Runs in GPAW 26.7.0 with PBEsol gave the maximum atomic spin moment and density of states near the Fermi level of the 13 films with (001) faces listed in the table.

| crystal | crystal structure | film | max. spin moment of an atom (μB) | DOS within 0.2 eV of the Fermi level (states/eV per atom) |
|---|---|---|---|---|
| Ni3Pt2(001) | C2/m | 4.1 Å | 0.92 | 1.749 |
| Ni(001) | fcc | 3.5 Å | 0.76 | 1.689 |
| ZrHfCu(001) | – | 11 Å, Hf at the surface | 0.38 | 1.337 |
| CoNi(001) | Fd-3m | 3.5 Å | 1.83 | 1.326 |
| FeNi2Ru(001) | – | 9 Å, Ru at the surface | 2.63 | 1.286 |
| Mn2PtIr(001) | C2/m | 4.3 Å | 3.37 | 1.254 |
| Fe2Co4Pd3(001) | – | 12 Å, Fe at the surface | 2.95 | 1.233 |
| Co(001) | fcc | 15.7 Å | 1.84 | 1.148 |
| CrB(001) | Cmcm | 4.3 Å | 1.02 | 0.753 |
| CrSb2(001) | Pnnm | 4.7 Å | 3.22 | 0.506 |
| MnAu2(001) | I4/mmm | 13.0 Å | 3.80 | 0.502 |
| MnS2(001) | Pa-3 | 8.2 Å | 2.61 | 0.463 |
| MnO(001) | rock salt | 4.3 Å | 4.16 | 0.358 |

The density of states near the Fermi level ranged from 0.358 states/eV per atom for MnO(001) up to 1.749 states/eV per atom for Ni3Pt2(001). A larger maximum atomic spin moment tended to go with a lower density of states near the Fermi level in this table.

FeNi2Ru(001) and CrB(001) were one exception. Although FeNi2Ru(001) had the larger maximum atomic spin moment (2.63 μB, against 1.02 μB for CrB(001)), its density of states near the Fermi level of 1.286 states/eV per atom was higher than the 0.753 states/eV per atom of CrB(001). Mn2PtIr(001) and MnS2(001) also went against the trend. Mn2PtIr(001) had the larger maximum atomic spin moment of the two (3.37 μB against 2.61 μB), but its density of states near the Fermi level was higher, at 1.254 states/eV per atom against 0.463 states/eV per atom for MnS2(001). The maximum atomic spin moment of FeNi2Ru(001) (2.63 μB) was close to that of MnS2(001) (2.61 μB). Their density of states near the Fermi level still differed clearly, at 1.286 states/eV per atom against 0.463 states/eV per atom.